## Worked example: mean nearest-neighbour distance and band gap of crystals that contain gallium

We start from a table of 11 crystals that contain gallium. For each one it gives the mean nearest-neighbour distance and band gap, as calculated with PW91 in GPAW.

```
crystal            mean nearest-neighbour distance (Å)  band gap (eV)
ScGaN2 (P3m1)                                   2.0199            2.0
GaAlP2 (P3m1)                                   2.3877            1.5
GaInO3 (R3c)                                    2.0167            1.5
AlGaInP3 (P3m1)                                 2.4157            1.0
GaAlAs2 (R3m)                                   2.4840            0.7
Ga4As3P (Pc)                                    2.4459            0.4
Nb3Ga (Pm-3n)                                   2.6646            0.0
Ga4Sb2AsP (Pm)                                  2.5033            0.0
Ga6As5N (P31m)                                  2.2824            0.0
Lu2Ga8Pd (P4/mmm)                               2.7804            0.0
GaInSb2 (P3m1)                                  2.7351            0.0
```

In this set, no crystal has a mean nearest-neighbour distance above that of Lu2Ga8Pd (2.7804 Å), and none has one below that of GaInO3 (2.0167 Å). If we order the crystals by mean nearest-neighbour distance, the band gap mostly falls along the list. A case that runs against it is GaAlAs2, whose mean nearest-neighbour distance of 2.4840 Å exceeds the 2.2824 Å of Ga6As5N, while its band gap of 0.7 eV is larger than the value for Ga6As5N, 0.0 eV.